# Minimum direct gaps of crystals of three elements

For 11 crystals of three elements, the minimum direct gaps were calculated with PBE in VASP and are given in the table. Before these calculations, each structure was relaxed with rVV10. The formula alone determines the mean atomic mass given in the table.

| crystal | structure | minimum direct gap (eV) | mean atomic mass (u) |
|---|---|---|---|
| Ga2Ge2O5 | P-3m1 | 0.81 | 41 |
| GePb3O4 | Cm | 1.54 | 95 |
| Y2Ge2Te5 | P-3m1 | 0.91 | 107 |
| Zn3GeO4 | R3m | 0.76 | 42 |
| AlBN2 | Amm2 | 2.67 | 16 |
| Sc2Ge2Te5 | P-3m1 | 0.84 | 97 |
| WMoTe4 | Pmmn | 0.85 | 132 |
| WMo3Te8 | Imm2 | 0.90 | 124 |
| Sc2Ge2S5 | P-3m1 | 1.02 | 44 |
| Pb2SeS | Amm2 | 0.94 | 131 |
| GeSnSe2 | Pmn2_1 | 0.83 | 87 |

The largest minimum direct gap in the table belongs to AlBN2 (2.67 eV), the smallest to Zn3GeO4 (0.76 eV). Here mean atomic mass and minimum direct gap vary without a clear connection.